Calculated values of the defect formation energy, outward shift of the neighbours and maximum shift of a host atom are given below for 10 aluminium vacancies. They were obtained with PBEsol, using VASP 6.6.1.

| crystal | crystal structure | defect | defect formation energy (eV) | mean outward shift of neighbours (Å) | max. shift of a host atom (Å) |
|---|---|---|---|---|---|
| AlFe2Mo | I4/mmm | Al vacancy, cell of 31 atoms | 3.260 | −0.045 | 0.046 |
| Ta2AlC | P6_3/mmc | Al vacancy, cell of 31 atoms | 3.327 | −0.014 | 0.068 |
| Ti3TaAl8 | Cm | Al vacancy (site 1 of 5), cell of 23 atoms | 1.907 | −0.024 | 0.093 |
| Al8Cu3Pt | C222 | Al vacancy (next to 11 Al, 2 Cu and 2 Pt), cell of 35 atoms | 1.617 | −0.021 | 0.115 |
| Al2NiCuPt | P3m1 | Al vacancy (next to 3 Al, 3 Cu, 2 Ni and 3 Pt), cell of 29 atoms | 3.108 | −0.032 | 0.143 |
| AlBN2 | R3m | Al vacancy, cell of 27 atoms | 7.574 | 0.016 | 0.158 |
| ScAlN2 | Cmmm | Al vacancy, +1.6% biaxial strain in the (110) plane, cell of 31 atoms | 6.314 | 0.222 | 0.255 |
| Ga3AlN4 | Amm2 | Al vacancy, cell of 31 atoms | 9.212 | 0.262 | 0.265 |
| Al8Te4SeS3 | – | Al vacancy (site 3 of 4), sheet, cell of 31 atoms | 1.055 | −0.276 | 1.626 |
| La3Al3N2O6 | Cm | Al vacancy (3-fold site), cell of 27 atoms | 7.818 | 0.106 | 1.696 |

The highest defect formation energy in the table is found for the Al vacancy in Ga3AlN4 (9.212 eV), and the lowest defect formation energy for the Al vacancy in Al8Te4SeS3 (1.055 eV). Crystals with a higher defect formation energy tend to have a larger outward shift of the neighbours as well. Comparison of the Al vacancy in AlFe2Mo with the Al vacancy in Al8Cu3Pt shows a departure from this pattern. The defect formation energy of the Al vacancy in AlFe2Mo is higher (3.260 eV compared with 1.617 eV), whereas its outward shift of the neighbours is smaller (−0.045 Å compared with −0.021 Å). The defects are neutral, and their energies refer to atoms exchanged with the pure elements.